Calculated densities of states near the Fermi level for crystals of two elements

For 6 crystals of two elements we have calculated the densities of states near the Fermi level with PBEsol+SOC, and the runs were done in GPAW. The results are tabulated below. These runs used structures relaxed previously with PBE. The column of mean atomic mass comes from the chemical formula, not from the calculations.

```
crystal,structure,DOS within 0.2 eV of the Fermi level (states/eV per atom),mean atomic mass (u)
NbW,Cmmm,0.644,138
InTe,rock salt,0.504,121
In3Pt2,P-3m1,0.263,147
Ga3Pt2,P-3m1,0.228,120
Al3Pt2,P-3m1,0.180,94
Si5C,P3m1,0.111,25
```

On the whole, crystals with a higher density of states near the Fermi level also have a higher mean atomic mass. The tendency is not without exceptions. It does not hold for NbW against In3Pt2: density of states near the Fermi level 0.644 states/eV per atom against 0.263 states/eV per atom, but mean atomic mass 138 u against 147 u, so the mean atomic mass of NbW is lower.